Crystals of space group P4/nmm: formation energy and minimum optical phonon frequency

Below are 10 crystals of space group P4/nmm. Their formation energy and minimum optical phonon frequency come from calculations with HSE06 in the unnamed plane-wave code.

| crystal | formation energy (eV/atom) | min. optical phonon at Γ (cm⁻¹) |
|---|---|---|
| TaCrN | -0.547 | 113.56 |
| TiTa2N | -0.848 | 74.07 |
| TiTaN | -0.845 | 113.29 |
| TiMo2N | -0.816 | 109.84 |
| ZrNiGe2 | -0.619 | 96.75 |
| ScHfSn | -0.570 | 90.79 |
| WO3 | -2.116 | -187.86 |
| HfTaSi | -0.737 | 103.12 |
| TaMoN | -0.860 | 116.05 |
| ZrCoGe2 | -0.463 | 101.89 |

There is no clear trend between minimum optical phonon frequency and formation energy in this set of crystals. The formation energy is highest for ZrCoGe2, at -0.463 eV/atom. It is lowest for WO3, at -2.116 eV/atom.

Some frequencies in the table are negative. These are imaginary frequencies. They show that the structure is not stable in this form.